Summary of shear modulus and volume per atom for crystals of space group Pm that contain lead

The following table contains calculated values of the shear modulus and volume per atom for 13 crystals of space group Pm that contain lead. The calculations were performed in UPET with PET-OMat-S.

| crystal | shear modulus (GPa) | volume per atom (Å³) |
|---|---|---|
| ZrCu2PbSe4 | 24.6 | 23.22 |
| Si5Sn2Pb | 34.9 | 26.25 |
| Cs4SnPb3I12 | 4.4 | 48.20 |
| GePb3C2 | 30.5 | 23.46 |
| Si7Pb | 45.3 | 22.51 |
| Pb8Te3SeS4 | 16.8 | 30.50 |
| Ge12SnPb3 | 26.7 | 28.09 |
| Si5Ge4Pb3C4 | 29.1 | 18.12 |
| Si3Ge2PbC2 | 36.2 | 17.02 |
| Cd3PbSe2S2 | 6.9 | 30.39 |
| Si5Ge3PbC3 | 38.7 | 16.60 |
| ZrCu2PbS4 | 30.3 | 20.34 |
| Pb8TeSe3S4 | 23.2 | 29.13 |

As a rule, though not without exceptions, the crystals with the higher shear modulus are those with the smaller volume per atom. The tendency is not followed by Si5Sn2Pb and Si5Ge4Pb3C4. Here Si5Sn2Pb has the higher shear modulus, 34.9 GPa compared with 29.1 GPa, while its volume per atom of 26.25 Å³ is larger than the value of 18.12 Å³ for Si5Ge4Pb3C4. Of the crystals in the table, Cs4SnPb3I12 has the largest volume per atom, at 48.20 Å³, and Si5Ge3PbC3 has the smallest, at 16.60 Å³. A mean volume per atom of 34.18 Å³ is obtained for the 3 crystals that contain tin, against 23.13 Å³ for all others.

It should be kept in mind that these calculations do not show whether every crystal listed can be made. Some are known only on paper.